The following table contains calculated maximum gap near the Fermi level, change in volume per atom and distance to the site's neighbours for 14 point defects in crystals that contain silicon. The calculations were done with PBE in the unnamed plane-wave code.

| crystal | crystal structure | defect | max. gap near the Fermi level (eV) | change in volume (%) | mean distance to neighbours (Å) |
|---|---|---|---|---|---|
| SiGeO4 | Cmmm | B-doped, cell of 48 atoms | 2.65 | 0.925 | 1.9870 |
| SiO2 | I-42d | F-doped, cell of 24 atoms | 4.93 | 3.624 | 1.8697 |
| Si3Ge3N8 | Cc | Sb-doped, cell of 28 atoms | 1.22 | 3.498 | 2.0728 |
| Si3N4 | P31c | O-doped, cell of 28 atoms | 2.57 | 1.405 | 1.9212 |
| SiC | R-3m | 7.14% Ga | 0.22 | 0.957 | 2.0389 |
| Mg2SiSnO6 | R3 | Ga-doped, cell of 40 atoms | 3.55 | -1.228 | 2.0294 |
| Si7Ge8Sn | Cm | P-doped, cell of 32 atoms | 0.23 | -0.815 | 2.3593 |
| HfSiO4 | I4_1/amd | As-doped, cell of 36 atoms | 2.03 | 4.999 | 2.1401 |
| TiSiO4 | P2 | In-doped, cell of 36 atoms | 3.64 | 4.125 | 2.0314 |
| Si4GeC5 | P3m1 | Bi-doped, cell of 40 atoms | 1.17 | 3.393 | 2.1867 |
| MgZnSiGeO6 | R3 | Ga-doped, cell of 40 atoms | 2.89 | 1.788 | 2.1617 |
| Si4SnC5 | P3m1 | Sb-doped, cell of 70 atoms | 1.01 | -0.163 | 2.0769 |
| SiGe | zinc blende | Sb-doped, cell of 32 atoms | 0.52 | 1.281 | 2.6018 |
| ZnSiN2 | P3m1 | Ge-doped, cell of 36 atoms | 0.68 | 5.283 | 2.2505 |

Sb-doped SiGe has the largest distance to the site's neighbours in the table, at 2.6018 Å, while the smallest distance to the site's neighbours, 1.8697 Å, belongs to F-doped SiO2. The maximum gap near the Fermi level and the distance to the site's neighbours mostly move in opposite directions in this table: a larger maximum gap near the Fermi level usually goes with a smaller distance to the site's neighbours. The tendency does not hold for Bi-doped Si4GeC5 and SiC with 7.14% Ga. The maximum gap near the Fermi level of Bi-doped Si4GeC5 is larger (1.17 eV, against 0.22 eV for SiC with 7.14% Ga). Its distance to the site's neighbours is larger (2.1867 Å, against 2.0389 Å). Likewise, In-doped TiSiO4 does not follow the trend when compared with O-doped Si3N4. With a maximum gap near the Fermi level of 3.64 eV, In-doped TiSiO4 exceeds the 2.57 eV of O-doped Si3N4, while its distance to the site's neighbours (2.0314 Å) is larger than the 1.9212 Å found for O-doped Si3N4. I find a mean distance to the site's neighbours of 2.2282 Å for the 6 crystals that contain germanium, and 2.0448 Å for the rest.